The table lists the lattice parameter a, density and density of states near the Fermi level of 6 crystals of space group P4/mmm that contain molybdenum, as calculated with revTPSS in VASP. The mean atomic mass is derived from the formula of each crystal rather than calculated.

<table>
<tr><th>crystal</th><th>a (Å)</th><th>density (g/cm³)</th><th>DOS within 0.2 eV of the Fermi level (states/eV per atom)</th><th>mean atomic mass (u)</th></tr>
<tr><td>TiMo</td><td>2.637</td><td>7.5</td><td>1.239</td><td>72</td></tr>
<tr><td>Al5Mo3</td><td>3.803</td><td>5.8</td><td>0.674</td><td>53</td></tr>
<tr><td>MoSiN2</td><td>3.018</td><td>6.4</td><td>0.554</td><td>38</td></tr>
<tr><td>TiNbAl5Mo</td><td>3.912</td><td>4.9</td><td>0.553</td><td>46</td></tr>
<tr><td>TiMoN2</td><td>3.026</td><td>7.3</td><td>0.594</td><td>43</td></tr>
<tr><td>HfMoN2</td><td>3.121</td><td>11.6</td><td>0.629</td><td>76</td></tr>
</table>

The highest density of states near the Fermi level in the table is found for TiMo (1.239 states/eV per atom), the lowest for TiNbAl5Mo (0.553 states/eV per atom). Crystals with a higher mean atomic mass tend to have a higher density of states near the Fermi level as well. TiNbAl5Mo and MoSiN2 go against this. Although the mean atomic mass of TiNbAl5Mo (46 u) is higher than that of MoSiN2 (38 u), a lower density of states near the Fermi level is obtained for TiNbAl5Mo: 0.553 states/eV per atom against 0.554 states/eV per atom. Among the listed crystals, 3 contain nitrogen. Their mean density of states near the Fermi level is 0.592 states/eV per atom, against 0.822 states/eV per atom for the others.